## Density and volume per atom of crystals with the antifluorite structure

Calculated values (PBE, VASP 6.6.1) of the density and volume per atom are listed for 12 crystals with the antifluorite structure. Mean atomic mass: taken from the formula, not from the calculations.

| crystal | density (g/cm³) | volume per atom (Å³) | mean atomic mass (u) |
|---|---|---|---|
| Ru2W | 12.41 | 17.22 | 128.66 |
| Ga2Pt | 10.23 | 18.10 | 111.51 |
| Tl2Pb | 9.35 | 36.46 | 205.32 |
| In2C | 6.74 | 19.84 | 80.55 |
| In2O | 6.19 | 21.96 | 81.88 |
| La2S | 6.04 | 28.39 | 103.29 |
| Ca2Ir | 5.52 | 27.33 | 90.79 |
| B2Te | 5.09 | 16.22 | 49.74 |
| Al2Cu | 4.02 | 16.17 | 39.17 |
| Rb2Ag | 2.73 | 56.58 | 92.94 |
| Mg2Si | 1.98 | 21.42 | 25.56 |
| B2F | 1.81 | 12.44 | 13.54 |

Crystals with a higher density mostly have a higher mean atomic mass as well. This does not hold for In2C and Rb2Ag. The density of In2C, 6.74 g/cm³, exceeds the 2.73 g/cm³ of Rb2Ag, but the mean atomic mass of In2C is lower: 80.55 u against 92.94 u. Although the atoms of Rb2Ag are heavier than those of In2C, Rb2Ag is less dense. Its volume per atom is 56.58 Å³, compared with 19.84 Å³ for In2C, and this difference more than compensates for the greater mass. Ru2W has the highest density in the table, 12.41 g/cm³, and B2F the lowest, 1.81 g/cm³.